### The band gap and volume per atom of crystals of space group I-4 that contain selenium

The values in the table below are the band gap and volume per atom of 16 crystals of space group I-4 that contain selenium, calculated with r2SCAN using VASP. Keep in mind that these calculations say nothing about whether every one of these crystals can be made, and some are known only on paper.

| crystal | band gap (eV) | volume per atom (Å³) |
|---|---|---|
| InAu2BSe4 | 0.00 | 23.1 |
| VBeAg2Se4 | 0.00 | 22.8 |
| CdHg4Te4Se | 0.00 | 34.3 |
| CdAgAuSiSe4 | 0.36 | 25.5 |
| LiCdAgSiSe4 | 1.52 | 24.7 |
| CaGa2Se4 | 2.79 | 26.7 |
| SiSnSe4 | 1.99 | 29.5 |
| AlInAg2Se4 | 1.03 | 26.3 |
| AlCd2CuSe4 | 0.88 | 25.0 |
| Na2AlBSe4 | 3.35 | 22.9 |
| Cu2HgSnSe4 | 0.00 | 24.7 |
| CuAg2PSe4 | 0.64 | 23.3 |
| CaMgInAgSe4 | 1.72 | 29.2 |
| HfZnCu2Se4 | 1.29 | 22.9 |
| AlGaCdSe4 | 2.16 | 26.0 |
| Ga2CdSe4 | 1.93 | 26.1 |

- Of all the crystals in the table, CdHg4Te4Se has the largest volume per atom, at 34.3 Å³, while VBeAg2Se4 has the smallest, at 22.8 Å³.
- I looked for a link between the volume per atom and the band gap, but within this table there is none that stands out.
- With a volume per atom of 23.1 Å³, InAu2BSe4 is almost level with Na2AlBSe4 at 22.9 Å³, but the band gap is 0.00 eV for InAu2BSe4 and 3.35 eV for Na2AlBSe4.